Calculations with PET-OMat-S in UPET 0.3.1 gave the elastic constant C33 and bulk modulus of 11 crystals of space group P3m1. The table shows the results. The mean atomic mass is not a calculated result. It follows from the formula.

```
crystal     C33 (GPa)  mean atomic mass (u)  bulk modulus (GPa)
AlCo2Cu           289                  52.1               146.2
Zn8Se3S5          122                  57.5                63.1
AlGaIn2Sb4         82                 101.7                40.1
NbAl2Mo3N6        536                  43.2               292.8
YGaN2             172                  46.7               120.7
Zn3BeSeS3         150                  47.5                68.1
CrMoCN            698                  43.5               302.0
CdHgS2             85                  94.3                51.3
Ga2InBi2P          73                 117.2                37.6
ZrHfTaN3          363                  82.1               269.4
Ge3Pb2C3          134                  83.5                78.4
```

The bulk modulus tends to follow the elastic constant C33. When the elastic constant C33 is higher, the bulk modulus is mostly higher. Zn3BeSeS3 and Ge3Pb2C3 break the pattern. The elastic constant C33 is 150 GPa for Zn3BeSeS3 and 134 GPa for Ge3Pb2C3. The bulk modulus is 68.1 GPa for Zn3BeSeS3 and 78.4 GPa for Ge3Pb2C3, so that of Zn3BeSeS3 is lower. We can split the table in two. The 4 crystals that contain nitrogen average 246.2 GPa in bulk modulus. The others average 69.3 GPa. In this table, the bulk modulus of CrMoCN is the highest, at 302.0 GPa. That of Ga2InBi2P is the lowest, at 37.6 GPa.